For 7 point defects in crystals that contain sulfur, the table gives the maximum shift of a host atom, gap between filled and empty levels and maximum atomic spin moment as calculated with PBEsol in GPAW.

```
crystal  crystal structure                                                                      defect  max. shift of a host atom (Å)  gap between filled and empty levels (eV)  max. spin moment of an atom (μB)
ZnS                   Imm2  H interstitial, +0.75% biaxial strain in the (110) plane, cell of 33 atoms                            0.6                                      0.00                               0.2
NaS               P6_3/mmc                            S-on-Na antisite (site 2 of 2), cell of 32 atoms                            0.3                                      0.00                               0.2
Ga2TeS2             I4_1md                                         Ga-on-Te antisite, cell of 30 atoms                            0.1                                      0.07                               0.2
WSeS                     –                                    W-on-S antisite, sheet, cell of 36 atoms                            0.1                                      0.09                               1.2
Al2PbS4               Cccm                                            H interstitial, cell of 29 atoms                            0.3                                      0.13                               0.1
NaCrS2                R-3m                                                 S vacancy, cell of 27 atoms                            0.0                                      0.23                               2.8
Na3AuS2               R-3c                                            H interstitial, cell of 25 atoms                            0.2                                      0.41                               0.2
```

In the table, the H interstitial in ZnS has the largest maximum shift of a host atom, at 0.6 Å, and the S vacancy in NaCrS2 has the smallest maximum shift of a host atom, at 0.0 Å. The maximum shift of a host atom tends to fall as the maximum atomic spin moment rises. The H interstitial in ZnS and the H interstitial in Al2PbS4 run against this tendency. The H interstitial in ZnS has the larger maximum atomic spin moment, 0.2 μB against 0.1 μB, but its maximum shift of a host atom, 0.6 Å, is larger than the 0.3 Å of the H interstitial in Al2PbS4.